# Crystals that contain indium: Young's modulus, elastic constant C12 and elastic constant C44

The Young's modulus, elastic constant C12 and elastic constant C44 in this table come from MACE-MPA-0 calculations in MACE and cover 7 crystals that contain indium.

| crystal | Young's modulus (GPa) | C12 (GPa) | C44 (GPa) |
|---|---|---|---|
| Li3InB (Pm-3m) | 41 | 1.61 | 8 |
| ScAl2InS6 (R3) | 90 | 69.18 | 32 |
| Nb6GaIn (Pm-3) | 151 | 71.51 | 54 |
| Zr6InCoSb (P-62m) | 124 | 77.53 | 63 |
| Y2In3N5 (R-3m) | 192 | 98.21 | 65 |
| HfIn3N4 (Pm-3m) | 183 | 122.46 | 80 |
| AlIn3N4 (R-3m) | 253 | 143.66 | 100 |

The highest Young's modulus in the table belongs to AlIn3N4 (253 GPa), the lowest to Li3InB (41 GPa). I see a general tendency for a higher Young's modulus to go with a higher elastic constant C44.

One exception is Nb6GaIn: its Young's modulus is higher than that of Zr6InCoSb (151 GPa against 124 GPa), yet its elastic constant C44 is lower (54 GPa against 63 GPa). Of the entries, 3 contain nitrogen. Their mean Young's modulus is 209 GPa, while the other crystals come to 102 GPa.